**Computed maximum atomic spin moments in crystals that contain gadolinium**

For this exercise I calculated the maximum atomic spin moments of 12 crystals that contain gadolinium with r2SCAN, running the unnamed code, and collected the results in the table below. The crystal structures come from an earlier relaxation with PBEsol. The formula alone fixes the mean atomic mass, so this column does not depend on the calculations.

| crystal | structure | max. spin moment of an atom (μB) | mean atomic mass (u) |
|---|---|---|---|
| Gd2GaAu2Bi | P-6m2 | 7.221 | 164.5 |
| Gd2GaAu2Sb | P-6m2 | 7.116 | 150.0 |
| Gd2GaAu2As | P-6m2 | 7.099 | 142.2 |
| Gd2GaAu2P | P-6m2 | 7.116 | 134.9 |
| Gd2SeO2 | P-3m1 | 6.854 | 85.1 |
| GdMgGa | P-62m | 7.087 | 83.8 |
| Gd2O3 | P-3m1 | 6.829 | 72.5 |
| GdGaO3 | C2/m | 6.852 | 55.0 |
| GdYCuO4 | Cmcm | 6.838 | 53.4 |
| Gd2TiCoO6 | Fm-3m | 6.877 | 51.7 |
| GdScO3 | Pnma | 6.843 | 50.0 |
| GdScCuO4 | Cmcm | 6.850 | 47.1 |

Crystals with a higher mean atomic mass mostly have a larger maximum atomic spin moment as well. Among the exceptions I count Gd2O3 and Gd2TiCoO6. Here the crystal with the higher mean atomic mass, Gd2O3 (72.5 u against 51.7 u), has the smaller maximum atomic spin moment (6.829 μB against 6.877 μB).

The same happens with GdYCuO4 and GdScCuO4. Although the mean atomic mass of GdYCuO4 is higher than that of GdScCuO4 (53.4 u and 47.1 u), the maximum atomic spin moment of GdYCuO4 is smaller: 6.838 μB compared with 6.850 μB. If I take only the 7 crystals that contain oxygen, the mean maximum atomic spin moment is 6.849 μB. Without them it is 7.128 μB. I expected a steady trend along Gd2GaAu2P 7.116 μB, Gd2GaAu2As 7.099 μB, Gd2GaAu2Sb 7.116 μB, Gd2GaAu2Bi 7.221 μB, a series in which just one element moves down a group, but the maximum atomic spin moment changes direction.